The table below lists the mean nearest-neighbour distance and formation energy of 12 crystals of space group P6_3mc that contain selenium, all calculated with PET-OMat-S+D3(BJ) in UPET 0.3.1.

```json
[
  {"crystal": "MoSeS", "mean nearest-neighbour distance (Å)": 2.4421, "formation energy (eV/atom)": -0.8444},
  {"crystal": "GaInSe2", "mean nearest-neighbour distance (Å)": 2.5764, "formation energy (eV/atom)": -0.4984},
  {"crystal": "GeSeS", "mean nearest-neighbour distance (Å)": 2.4798, "formation energy (eV/atom)": -0.2375},
  {"crystal": "Ga2SeS", "mean nearest-neighbour distance (Å)": 2.4119, "formation energy (eV/atom)": -0.6285},
  {"crystal": "Hg3AsSe3SI", "mean nearest-neighbour distance (Å)": 2.5467, "formation energy (eV/atom)": -0.2317},
  {"crystal": "WSeS", "mean nearest-neighbour distance (Å)": 2.4517, "formation energy (eV/atom)": -0.7509},
  {"crystal": "Zn2SeS", "mean nearest-neighbour distance (Å)": 2.3618, "formation energy (eV/atom)": -0.7521},
  {"crystal": "SnSeS", "mean nearest-neighbour distance (Å)": 2.6441, "formation energy (eV/atom)": -0.4479},
  {"crystal": "In2SeS", "mean nearest-neighbour distance (Å)": 2.5989, "formation energy (eV/atom)": -0.5401},
  {"crystal": "MoTeSe", "mean nearest-neighbour distance (Å)": 2.5950, "formation energy (eV/atom)": -0.4611},
  {"crystal": "GaSe", "mean nearest-neighbour distance (Å)": 2.4649, "formation energy (eV/atom)": -0.5568},
  {"crystal": "WSe2", "mean nearest-neighbour distance (Å)": 2.5353, "formation energy (eV/atom)": -0.5529}
]
```

No crystal in the table has a formation energy above that of Hg3AsSe3SI, which comes to -0.2317 eV/atom, and none falls below that of MoSeS, at -0.8444 eV/atom. On the whole, crystals with a larger mean nearest-neighbour distance also have a higher formation energy, though the rule is not strict. The comparison of In2SeS with GeSeS goes against the trend. With 2.5989 Å to 2.4798 Å, In2SeS has the larger mean nearest-neighbour distance, but with -0.5401 eV/atom to -0.2375 eV/atom, its formation energy is the lower of the two.